Below are band gaps for 6 crystals of space group P2/m. They come from calculations with PBEsol, carried out in ABINIT 10.8.3. Before these calculations, all structures were relaxed with PBE. The mean atomic mass needs no calculation, since it follows from the formula of each crystal.

```
crystal       band gap (eV)  mean atomic mass (u)
MgSnPb4Se4S2           0.00                 112.7
SrMgZnN2               0.97                  41.1
HfSi3O8                1.76                  32.6
Si3SnO8                2.66                  27.6
Si3GeO8                3.48                  23.7
TiSi3O8                1.16                  21.7
```

The band gap is largest for Si3GeO8, with 3.48 eV, and smallest for MgSnPb4Se4S2, with 0.00 eV. In most pairs of crystals, the one with the higher mean atomic mass has the smaller band gap. For Si3SnO8 and TiSi3O8 the order is different: Si3SnO8 has the higher mean atomic mass (27.6 u versus 21.7 u), while its band gap (2.66 eV) is larger than that of TiSi3O8 (1.16 eV).